# Crystals that contain vanadium, with maximum lasting d-shell moment and Sommerfeld coefficient

This table holds calculated maximum lasting d-shell moment and Sommerfeld coefficient for 15 crystals that contain vanadium. The method is PBEsol+DMFT, and the program is w2dynamics. The geometries come from an earlier relaxation with r2SCAN, not from the method used for the values. The calculations assume a paramagnet at 600 K.

| crystal | structure | max. lasting moment of a d shell (μB) | Sommerfeld coefficient γ (mJ/(K²·mol of atoms)) |
|---|---|---|---|
| V2Zn5Fe | P-4m2 | 1.22 | 3.8 |
| TiV3Mn8 | P-4m2 | 0.46 | 6.8 |
| HfV2SiC4 | P3m1 | 0.31 | 1.2 |
| VGe2 | P6_222 | 0.30 | 2.7 |
| VGe2 | I4/mmm | 0.21 | 1.2 |
| V2AlN | P6_3/mmc | 0.20 | 1.8 |
| VMo2N3 | R32 | 0.18 | 1.6 |
| V6CoRh | Pm-3 | 0.18 | 2.4 |
| TiVB2 | Amm2 | 0.17 | 1.4 |
| VIr3 | Cu3Au type | 0.14 | 1.4 |
| V6CN2 | P-31m | 0.13 | 1.6 |
| V2C | CdI2 type | 0.10 | 1.0 |
| V3MoN4 | P-6m2 | 0.08 | 1.0 |
| VRe | CsCl type | 0.07 | 1.4 |
| Ta2Nb2VN5 | P-6m2 | 0.04 | 0.1 |

The maximum lasting d-shell moment ranges from 0.04 μB for Ta2Nb2VN5 up to 1.22 μB for V2Zn5Fe. Crystals with a larger Sommerfeld coefficient mostly have a larger maximum lasting d-shell moment too. V6CN2 and HfV2SiC4 go against this. V6CN2 has the larger Sommerfeld coefficient, 1.6 mJ/(K²·mol of atoms) to 1.2 mJ/(K²·mol of atoms), while its maximum lasting d-shell moment of 0.13 μB is smaller than the 0.31 μB of HfV2SiC4. The same thing happens with VMo2N3 and VGe2 (I4/mmm). The Sommerfeld coefficient of VMo2N3 is larger (1.6 mJ/(K²·mol of atoms) against 1.2 mJ/(K²·mol of atoms)), but its maximum lasting d-shell moment, 0.18 μB, is smaller than that of VGe2 (I4/mmm), which is 0.21 μB.